## Films with (100) faces compared by surface energy and mean nearest-neighbour distance

The table lists the surface energy and mean nearest-neighbour distance of 8 films with (100) faces, calculated with MACE-MPA-0 in MACE.

| crystal | crystal structure | film | surface energy (J/m²) | mean nearest-neighbour distance (Å) |
|---|---|---|---|---|
| Ni2Ge(100) | Pnma | 7.7 Å | 1.31 | 2.38 |
| MgGeO3(100) | C2/m | 18.5 Å | 0.28 | 1.83 |
| Ga3In2As5(100) | Imm2 | 4.2 Å | 0.44 | 2.48 |
| OsO2(100) | rutile | 4.5 Å | 1.58 | 1.94 |
| HfO2(100) | rutile | 12.1 Å | 1.12 | 2.04 |
| FeB2(100) | Pnma | 9.6 Å | 1.85 | 1.81 |
| MgScSe2I(100) | I-4m2 | 4.3 Å | 0.17 | 2.57 |
| MgHg4S5(100) | I-4m2 | 8.3 Å | 0.21 | 2.50 |

- The largest mean nearest-neighbour distance belongs to MgScSe2I(100) (2.57 Å) and the smallest to FeB2(100) (1.81 Å).
- Where the surface energy is higher, the mean nearest-neighbour distance is mostly smaller.
- The tendency does not hold for Ni2Ge(100) and MgGeO3(100). Although Ni2Ge(100) has the higher surface energy of the two (1.31 J/m², 0.28 J/m²), its mean nearest-neighbour distance of 2.38 Å is larger than the 1.83 Å of MgGeO3(100).